This table covers 14 point defects in crystals that contain hafnium. The change in volume per atom, density of states near the Fermi level and distance to the site's neighbours shown for each were computed with PBE, and the runs were done in the unnamed code.

| crystal | crystal structure | defect | change in volume (%) | DOS within 0.4 eV of the Fermi level (states/eV per atom) | mean distance to neighbours (Å) |
|---|---|---|---|---|---|
| Zr3HfIn6Au6 | I-42m | 8.33% Sn | 0.13 | 0.605 | 3.1083 |
| ZrHfN | Pmn2_1 | 25% C | 1.39 | 0.492 | 2.2845 |
| Zr2HfTiSi4 | Pm | Na-doped, cell of 32 atoms | 0.54 | 0.401 | 2.7633 |
| HfTi2N3 | P2/m | 8.33% C | 0.55 | 0.400 | 2.1979 |
| HfNbAl6 | C2/m | Fe-doped, cell of 24 atoms | −0.77 | 0.388 | 2.8198 |
| Hf8C5 | R-3m | W-doped, cell of 26 atoms | −1.60 | 0.360 | 2.1419 |
| Hf2TiNb3N6 | P3m1 | Se-doped, cell of 48 atoms | 2.98 | 0.339 | 2.4444 |
| HfNbCN | R3m | 14.3% Zr | 0.20 | 0.327 | 2.2933 |
| Hf5NbCN5 | P3m1 | V-doped, cell of 36 atoms | −1.06 | 0.316 | 2.2645 |
| HfSi | Pnma | 6.25% Nb | −0.67 | 0.299 | 2.7271 |
| Hf2TaNbC4 | C2/m | 12.5% Y | 1.35 | 0.288 | 2.3901 |
| HfTiCN | R3m | Mo-doped, cell of 28 atoms | −1.21 | 0.274 | 2.2444 |
| Hf5C3N2 | R-3m | S-doped, cell of 30 atoms | 2.53 | 0.230 | 2.5147 |
| HfWN2 | P-6m2 | 11.1% Zr | 0.18 | 0.180 | 2.3666 |

The distance to the site's neighbours is largest for Zr3HfIn6Au6 with 8.33% Sn, with 3.1083 Å, and smallest for W-doped Hf8C5, with 2.1419 Å. Across the table, the distance to the site's neighbours does not follow the change in volume per atom in any obvious way.